**Results for crystals that contain carbon: formation energies**

We calculated the formation energies of 13 crystals that contain carbon with PBE, using GPAW, and collected the results in this table. The mean atomic mass column comes straight from the chemical formula, not from the calculations.

| crystal | formation energy (eV/atom) | mean atomic mass (u) |
|---|---|---|
| Ti2V2CN3 (Pmm2) | -1.18 | 31.5 |
| MoC2 (I4/mmm) | 0.87 | 40.0 |
| Fe4C (Pm-3m) | 0.12 | 47.1 |
| PbCO4 (I4_1md) | -0.90 | 47.2 |
| Mn3Zn2Cr3C2 (P-4m2) | 0.05 | 47.6 |
| Nb2CO (P-6m2) | -1.19 | 53.5 |
| Si3Ge3SnC (R3m) | 0.30 | 54.1 |
| Sc2GaInCd2C4 (I-42m) | 0.65 | 54.7 |
| Si3SnPbC3 (Pmm2) | 0.35 | 55.8 |
| TaNb2C3 (C2/m) | -0.65 | 67.1 |
| HfW2Mo3C6 (P3m1) | -0.17 | 75.5 |
| YRe2GeC (Cmcm) | -0.30 | 109.2 |
| Hf2InC (P6_3/mmc) | -0.74 | 121.0 |

For this set, the mean atomic mass and the formation energy look largely unrelated. MoC2 comes out on top for formation energy with 0.87 eV/atom, while Nb2CO sits at the bottom with -1.19 eV/atom. Compare Nb2CO and Si3Ge3SnC: almost the same mean atomic mass, at 53.5 u and 54.1 u, but a formation energy of -1.19 eV/atom against 0.30 eV/atom.